For 13 crystals that contain silicon, the table gives the Fermi velocity and density of states near the Fermi level obtained from AM05 calculations in Quantum ESPRESSO. The crystal structures had been relaxed with r2SCAN before these calculations.

```
crystal	mean Fermi velocity (×10⁵ m/s)	DOS within 0.2 eV of the Fermi level (states/eV per atom)
HfNbSiC (R3m)	3.29	0.733
TaSiC2 (P-4m2)	4.05	0.513
NbSiC2 (P-4m2)	3.41	0.654
WSiC2 (P-4m2)	4.00	0.680
ZrSi (Cmmm)	4.33	0.486
HfSi (Cmmm)	4.98	0.483
ZrNbSiC (R3m)	3.17	0.727
TaSi (Cmmm)	8.33	0.409
NbSi (Cmmm)	7.36	0.511
NbSi2 (I4/mmm)	6.81	0.311
BaSi2 (CdI2 type)	5.72	0.336
TiSi (Cmmm)	4.36	0.585
MoSiC2 (P-4m2)	3.78	0.691
```

The highest density of states near the Fermi level in the table belongs to HfNbSiC (0.733 states/eV per atom), the lowest to NbSi2 (0.311 states/eV per atom). Crystals with a higher density of states near the Fermi level mostly have a lower Fermi velocity.

Compare TaSi and NbSi2. Although the density of states near the Fermi level of TaSi is higher (0.409 states/eV per atom against 0.311 states/eV per atom), its Fermi velocity (8.33 ×10⁵ m/s) is higher than the 6.81 ×10⁵ m/s of NbSi2. Down one group of the periodic table, the series TiSi 0.585 states/eV per atom, ZrSi 0.486 states/eV per atom, HfSi 0.483 states/eV per atom shows a density of states near the Fermi level that decreases at each step.